Here we collect outward shift of the neighbours, defect formation energy and maximum shift of a host atom of 11 point defects in crystals that contain tin, each value calculated with MACE-MPA-0 using MACE.

| crystal | crystal structure | defect | mean outward shift of neighbours (Å) | defect formation energy (eV) | max. shift of a host atom (Å) |
|---|---|---|---|---|---|
| ScSn3 | P6_3/mmc | Sc-on-Sn antisite, cell of 24 atoms | 0.0 | −1.608 | 0.370 |
| SiGeSn | P3m1 | Si-on-Sn antisite (next to 1 Ge and 3 Si), cell of 36 atoms | −0.2 | −0.218 | 0.187 |
| SiSnC | P3m1 | C vacancy (next to 1 Si), cell of 23 atoms | −0.4 | 0.240 | 0.360 |
| SnTe | rock salt | Sn-on-Te antisite, cell of 32 atoms | −0.1 | 0.552 | 0.083 |
| SnSe | rock salt | Se-on-Sn antisite, cell of 32 atoms | 0.0 | 1.100 | 0.030 |
| Zr3Sn | Pm-3n | Zr vacancy, cell of 31 atoms | 0.0 | 1.831 | 0.268 |
| Cu2HgSnSe4 | I-42m | Se-on-Sn antisite, cell of 32 atoms | 0.0 | 1.998 | 0.155 |
| Si9Sn | Cm | Si vacancy (site 8 of 9), cell of 29 atoms | −0.2 | 2.639 | 0.238 |
| SiGeSn2O8 | Cmmm | O vacancy (next to 1 Si), cell of 23 atoms | 0.2 | 3.903 | 0.184 |
| Ba4Zr3SnO12 | P4/mmm | O vacancy (site 2 of 5), cell of 39 atoms | 0.1 | 5.305 | 0.234 |
| CdSnO3 | R-3 | Sn vacancy, cell of 29 atoms | 0.2 | 10.081 | 0.281 |

In this table the defect formation energy and the maximum shift of a host atom show no clear relation. The maximum shift of a host atom is largest for the Sc-on-Sn antisite in ScSn3 (0.370 Å) and smallest for the Se-on-Sn antisite in SnSe (0.030 Å). We treat the defects as neutral and take their energies for atoms exchanged with the pure elements.